**Calculated densities of states near the Fermi level across crystals that contain nitrogen**

Calculations with BLYP in SIESTA 5.4.2 supply the densities of states near the Fermi level of the 16 crystals that contain nitrogen gathered in the following table. The structures used here had been relaxed beforehand with PBE. Mean atomic masses are taken from the formula rather than from the calculations.

```
crystal  structure  DOS within 0.2 eV of the Fermi level (states/eV per atom)  mean atomic mass (u)
HfMoN2       P-6m2                                                       0.65                  75.6
TiAlN2       P-4m2                                                       0.61                  25.7
VAlN        P4/nmm                                                       0.58                  30.6
HfTiN       Pmn2_1                                                       0.48                  80.1
WMo3N4        P2/m                                                       0.45                  66.0
AlMoN       P4/nmm                                                       0.45                  45.6
ZrTi4N5       R-3m                                                       0.43                  35.3
HfTi4N5       R-3m                                                       0.42                  44.0
NbRuN2        P3m1                                                       0.41                  55.5
NbAlN       P4/nmm                                                       0.38                  44.6
AlRuN       P4/nmm                                                       0.36                  47.4
ZrHfN2        C2/m                                                       0.26                  74.4
NbN      NiAs type                                                       0.21                  53.5
CaZrPN         R3m                                                       0.15                  44.1
NbWCN         P3m1                                                       0.15                  75.7
B4AsPN2        R3m                                                       0.04                  22.1
```

At the top of the range in density of states near the Fermi level stands HfMoN2 with 0.65 states/eV per atom, while B4AsPN2, with 0.04 states/eV per atom, sits at the bottom. Within this set, knowing the density of states near the Fermi level gives no clear indication of the mean atomic mass.